### Degree of spin polarisation near the Fermi level, density of states near the Fermi level and net spin moment per atom across crystals that contain cobalt

I calculated the degree of spin polarisation near the Fermi level, density of states near the Fermi level and net spin moment per atom for 12 crystals that contain cobalt with PW91, using SIESTA 5.4.2, and put the results in the table below. The mean atomic mass isn't a calculated result. It follows directly from the formula.

```json
[
  {"crystal": "Li2MnCoO4", "structure": "I-4m2", "mean atomic mass (u)": 24, "degree of spin polarisation (%)": 20, "DOS within 0.2 eV of the Fermi level (states/eV per atom)": 0.3, "net moment per atom (μB)": 0.56},
  {"crystal": "Co2SiGe", "structure": "Pmn2_1", "mean atomic mass (u)": 55, "degree of spin polarisation (%)": 29, "DOS within 0.2 eV of the Fermi level (states/eV per atom)": 0.5, "net moment per atom (μB)": 0.19},
  {"crystal": "Co2NiIr", "structure": "Pmmm", "mean atomic mass (u)": 92, "degree of spin polarisation (%)": 33, "DOS within 0.2 eV of the Fermi level (states/eV per atom)": 1.5, "net moment per atom (μB)": 1.09},
  {"crystal": "Nb2AlCo", "structure": "F-43m", "mean atomic mass (u)": 68, "degree of spin polarisation (%)": 41, "DOS within 0.2 eV of the Fermi level (states/eV per atom)": 1.2, "net moment per atom (μB)": 0.47},
  {"crystal": "Co3Cu3Sn2", "structure": "R-3m", "mean atomic mass (u)": 76, "degree of spin polarisation (%)": 47, "DOS within 0.2 eV of the Fermi level (states/eV per atom)": 0.7, "net moment per atom (μB)": 0.42},
  {"crystal": "FeCo", "structure": "CsCl type", "mean atomic mass (u)": 57, "degree of spin polarisation (%)": 53, "DOS within 0.2 eV of the Fermi level (states/eV per atom)": 0.6, "net moment per atom (μB)": 2.30},
  {"crystal": "Al5CoW2", "structure": "P4/mmm", "mean atomic mass (u)": 70, "degree of spin polarisation (%)": 60, "DOS within 0.2 eV of the Fermi level (states/eV per atom)": 0.4, "net moment per atom (μB)": 0.21},
  {"crystal": "CoAg2Sn", "structure": "Pmm2", "mean atomic mass (u)": 98, "degree of spin polarisation (%)": 61, "DOS within 0.2 eV of the Fermi level (states/eV per atom)": 0.8, "net moment per atom (μB)": 0.40},
  {"crystal": "Co2AuSn", "structure": "P-6m2", "mean atomic mass (u)": 108, "degree of spin polarisation (%)": 65, "DOS within 0.2 eV of the Fermi level (states/eV per atom)": 1.2, "net moment per atom (μB)": 0.65},
  {"crystal": "Fe2Co2NiPd3", "structure": "P2/m", "mean atomic mass (u)": 76, "degree of spin polarisation (%)": 70, "DOS within 0.2 eV of the Fermi level (states/eV per atom)": 0.9, "net moment per atom (μB)": 1.44},
  {"crystal": "LaCo5", "structure": "P6/mmm", "mean atomic mass (u)": 72, "degree of spin polarisation (%)": 80, "DOS within 0.2 eV of the Fermi level (states/eV per atom)": 1.6, "net moment per atom (μB)": 1.17},
  {"crystal": "CoPt", "structure": "CsCl type", "mean atomic mass (u)": 127, "degree of spin polarisation (%)": 88, "DOS within 0.2 eV of the Fermi level (states/eV per atom)": 1.7, "net moment per atom (μB)": 1.17}
]
```

The density of states near the Fermi level ranges from 0.3 states/eV per atom for Li2MnCoO4 up to 1.7 states/eV per atom for CoPt. Going up in density of states near the Fermi level, the mean atomic mass mostly goes up as well: a higher density of states near the Fermi level tends to come with a higher mean atomic mass. One exception is LaCo5 compared with CoAg2Sn: the density of states near the Fermi level of LaCo5 is higher (1.6 states/eV per atom against 0.8 states/eV per atom), but its mean atomic mass is lower, at 72 u against 98 u. Nb2AlCo also goes against the trend when compared with Co3Cu3Sn2. Its density of states near the Fermi level is higher at 1.2 states/eV per atom against 0.7 states/eV per atom, while its mean atomic mass is lower at 68 u against 76 u.